## Results for crystals of two elements: width of the top valence band and density

The following values of width of the top valence band and density were obtained from r2SCAN+rVV10 calculations in the unnamed plane-wave code for 10 crystals of two elements.

| crystal | structure | top valence band width (eV) | density (g/cm³) |
|---|---|---|---|
| CoCl2 | R-3m | 0.83 | 3.50 |
| CoCl2 | CdI2 type | 1.08 | 3.51 |
| NiCl2 | R-3m | 0.81 | 3.65 |
| MoS2 | 2H-MoS2 type | 1.68 | 4.90 |
| CdBr2 | P6_3mc | 0.47 | 5.24 |
| HfS3 | P2_1/m | 1.12 | 5.58 |
| CeO2 | CdI2 type | 0.57 | 5.80 |
| PbS | Cmcm | 2.19 | 7.70 |
| Rh2O3 | tetradymite | 0.93 | 7.88 |
| HfO2 | CdI2 type | 1.05 | 8.51 |

The width of the top valence band ranges from 0.47 eV for CdBr2 to 2.19 eV for PbS. The density and the width of the top valence band show no clear relation in this table. The 3 crystals that contain sulfur have a mean width of the top valence band of 1.66 eV, while the others have a mean of 0.82 eV.